Elemental crystals: mean nearest-neighbour distance, transverse speed of sound and elastic constant C44

This table holds 13 elemental crystals. The mean nearest-neighbour distance, transverse speed of sound and elastic constant C44 shown for each were calculated with PBEsol in CP2K.

| crystal | structure | mean nearest-neighbour distance (Å) | transverse speed of sound (km/s) | C44 (GPa) |
|---|---|---|---|---|
| C | diamond | 1.5440 | 12.2 | 572 |
| Si | diamond | 2.3609 | 5.2 | 74 |
| Cr | bcc | 2.4358 | 4.2 | 109 |
| Ni | fcc | 2.4578 | 3.4 | 152 |
| Ti | P6/mmm | 2.6788 | 3.6 | 53 |
| Ir | fcc | 2.7072 | 3.3 | 293 |
| Re | hcp | 2.7314 | 3.0 | 174 |
| W | bcc | 2.7326 | 2.9 | 153 |
| Re | fcc | 2.7434 | 3.0 | 229 |
| Nb | bcc | 2.8433 | 1.9 | 19 |
| Hf | P6/mmm | 2.9267 | 2.2 | 51 |
| Zr | P6/mmm | 2.9701 | 2.5 | 30 |
| Sc | hcp | 3.1735 | 3.3 | 32 |

In most cases, the crystals whose transverse speed of sound is higher are those whose mean nearest-neighbour distance is smaller. Compare Sc with W: with transverse speed of sound values of 3.3 km/s and 2.9 km/s, the transverse speed of sound of Sc is higher. Its mean nearest-neighbour distance, however, is larger, at 3.1735 Å against 2.7326 Å. The largest mean nearest-neighbour distance in the table belongs to Sc (3.1735 Å), the smallest to C (1.5440 Å).